For 11 crystals with the half-Heusler structure, the following table gives the minimum optical phonon frequency, lattice parameter a, elastic constant C11 and elastic constant C12 as calculated with PET-OMat-S in UPET.

| crystal | min. optical phonon at Γ (cm⁻¹) | a (Å) | C11 (GPa) | C12 (GPa) |
|---|---|---|---|---|
| InAuBi | 78 | 6.9048 | 63.2 | 62 |
| GaAuSi | 78 | 6.0964 | 66.2 | 70 |
| PdSiC | 90 | 5.4572 | 59.5 | 177 |
| InAgAu | 96 | 6.5202 | 62.0 | 62 |
| LiCuBi | 110 | 6.3578 | 37.6 | 44 |
| CuAgSn | 112 | 6.1904 | 102.3 | 66 |
| TaFeSb | 174 | 5.9531 | 323.2 | 100 |
| PdMoSi | 183 | 5.9110 | 111.1 | 149 |
| LiMgAl | 185 | 6.2881 | 34.0 | 28 |
| PtMoSi | 188 | 5.9317 | 154.0 | 179 |
| NiSiGe | 216 | 5.5841 | 174.6 | 109 |

Of all the crystals in the table, InAuBi has the largest lattice parameter a at 6.9048 Å, while PdSiC has the smallest lattice parameter a at 5.4572 Å. As a rule of thumb, the lattice parameter a tends to be smaller where the elastic constant C12 is higher. There are exceptions. InAuBi goes against this: its elastic constant C12 is higher than that of LiMgAl (62 GPa against 28 GPa), yet its lattice parameter a is larger (6.9048 Å against 6.2881 Å). Taking the 5 crystals that contain silicon on their own, their lattice parameter a averages 5.7961 Å. For the remaining crystals the mean is 6.3691 Å.